Calculated net spin moment per atom and volume per atom for crystals of three elements

The table below lists the net spin moment per atom and volume per atom of 7 crystals of three elements, all calculated with LDA in VASP. Expect the densities here to be slightly high: LDA usually puts volumes a bit below measured values.

```
crystal,structure,net moment per atom (μB),volume per atom (Å³)
Ce2SiGe,Pmn2_1,0.2,22.38
CoNi2Pd3,C2/m,0.7,12.38
MnAl2Ni,P4/mmm,0.5,11.77
CoRh2O4,spinel,0.4,10.40
MnPt2Se3,P-3m1,0.7,18.51
HfTa2Fe,P4/mmm,0.1,16.14
LaNdH6,R-3m,0.4,9.62
```

Of all the crystals here, LaNdH6 has the smallest volume per atom, 9.62 Å³, and Ce2SiGe the largest, 22.38 Å³. Net spin moment per atom and volume per atom show no clear connection in this set of crystals.